## Crystals that contain nitrogen: effective electron mass, formation energy and mean nearest-neighbour distance

Each row of the table is one of 7 crystals that contain nitrogen. The columns hold effective electron mass, formation energy and mean nearest-neighbour distance. These were obtained from calculations with LDA in SIESTA.

```json
[
  {"crystal": "ScAl5N6 (P3m1)", "electron mass (mₑ)": 0.93, "formation energy (eV/atom)": -1.92, "mean nearest-neighbour distance (Å)": 1.898},
  {"crystal": "Y3Sc2Al3N8 (Cm)", "electron mass (mₑ)": 0.67, "formation energy (eV/atom)": -2.01, "mean nearest-neighbour distance (Å)": 2.010},
  {"crystal": "NaLiSi2Ge2N6 (Cm)", "electron mass (mₑ)": 0.39, "formation energy (eV/atom)": -1.11, "mean nearest-neighbour distance (Å)": 1.813},
  {"crystal": "Si2Ge3SnN8 (P1)", "electron mass (mₑ)": 0.29, "formation energy (eV/atom)": -0.69, "mean nearest-neighbour distance (Å)": 1.788},
  {"crystal": "YSc2InN4 (P1)", "electron mass (mₑ)": 0.27, "formation energy (eV/atom)": -1.87, "mean nearest-neighbour distance (Å)": 2.235},
  {"crystal": "YGa5N6 (P-3m1)", "electron mass (mₑ)": 0.24, "formation energy (eV/atom)": -0.74, "mean nearest-neighbour distance (Å)": 2.147},
  {"crystal": "Li5InTeN2 (P4/mmm)", "electron mass (mₑ)": 0.21, "formation energy (eV/atom)": -0.61, "mean nearest-neighbour distance (Å)": 2.127}
]
```

The formation energy is highest for Li5InTeN2 (-0.61 eV/atom) and lowest for Y3Sc2Al3N8 (-2.01 eV/atom). As a rule, the formation energy is lower in crystals whose effective electron mass is larger. The tendency does not hold for every pair. For ScAl5N6, the effective electron mass is larger than for Y3Sc2Al3N8 (0.93 mₑ and 0.67 mₑ), but the formation energy is higher (-1.92 eV/atom and -2.01 eV/atom). Averaged over the 3 crystals that contain scandium, the formation energy is -1.93 eV/atom. Averaged over the others, it is -0.79 eV/atom.